### Computed gap between filled and empty levels and defect formation energy for point defects in crystals that contain germanium

What follows is a table of 18 point defects in crystals that contain germanium with their gap between filled and empty levels and defect formation energy, each value calculated with r2SCAN in VASP 6.6.1.

\begin{tabular}{lrrrr}
\hline
crystal & crystal structure & defect & gap between filled and empty levels (eV) & defect formation energy (eV) \\
\hline
Si11Ge3 & Cm & Si vacancy (site 10 of 11), cell of 55 atoms & 0.0 & 3.965 \\
Ge3Sn & Cm & Sn vacancy (next to 1 Ge and 3 Sn), cell of 23 atoms & 0.0 & 1.103 \\
SiGe & I-4m2 & Ge vacancy (next to 2 Ge and 2 Si), cell of 29 atoms & 0.0 & 3.517 \\
Ge4Te3S & Cm & H interstitial, cell of 33 atoms & 0.0 & 0.986 \\
Si5GeSn2 & P-42m & Sn-on-Ge antisite, cell of 32 atoms & 0.6 & 0.188 \\
Ru4SiGe3 & R3 & Ge-on-Si antisite, cell of 32 atoms & 0.2 & 0.693 \\
Zn3SiGe2N6 & C2/m & Zn vacancy (site 1 of 2), cell of 35 atoms & 0.0 & 2.403 \\
RuGe & CsCl type & O interstitial, cell of 33 atoms & 0.0 & 1.716 \\
Cu2GeSe3 & Cc & Cu vacancy (site 1 of 2), cell of 35 atoms & 0.0 & 0.360 \\
Si2GeSn & P-4m2 & Si vacancy, cell of 31 atoms & 0.0 & 2.125 \\
SiGeO4 & Cmmm & O vacancy (next to 2 Ge and 1 Si), cell of 23 atoms & 2.7 & 5.159 \\
Si9Ge & Cm & Si vacancy (site 9 of 9), cell of 29 atoms & 0.0 & 3.942 \\
Si3Ge & P3m1 & Si vacancy (next to 3 Ge and 1 Si), cell of 35 atoms & 0.0 & 2.879 \\
Hf3Ge3N8 & Imm2 & Ge vacancy (5-fold site), cell of 27 atoms & 1.6 & 3.534 \\
SiGe5N8 & Pm & N vacancy (site 3 of 8), cell of 27 atoms & 0.0 & 2.963 \\
Si5GeN8 & Cc & N vacancy (site 4 of 8), cell of 27 atoms & 1.1 & 5.793 \\
Ge6TeSe5 & Cm & Se vacancy (site 3 of 3), cell of 35 atoms & 0.1 & 2.380 \\
Ge2SiN4 & I-42d & Li interstitial, cell of 29 atoms & 0.0 & 3.114 \\
\hline
\end{tabular}

- Of all the crystals in the table, the N vacancy in Si5GeN8 has the highest defect formation energy, at 5.793 eV, while the Sn-on-Ge antisite in Si5GeSn2 has the lowest, at 0.188 eV.
- Between the gap between filled and empty levels and the defect formation energy I can see no clear relation in this table.
- Averaged over the 3 crystals that contain tin, the defect formation energy is 1.139 eV, compared with 2.894 eV for the rest.

All defects here are neutral, with energies given for atoms exchanged with the pure elements.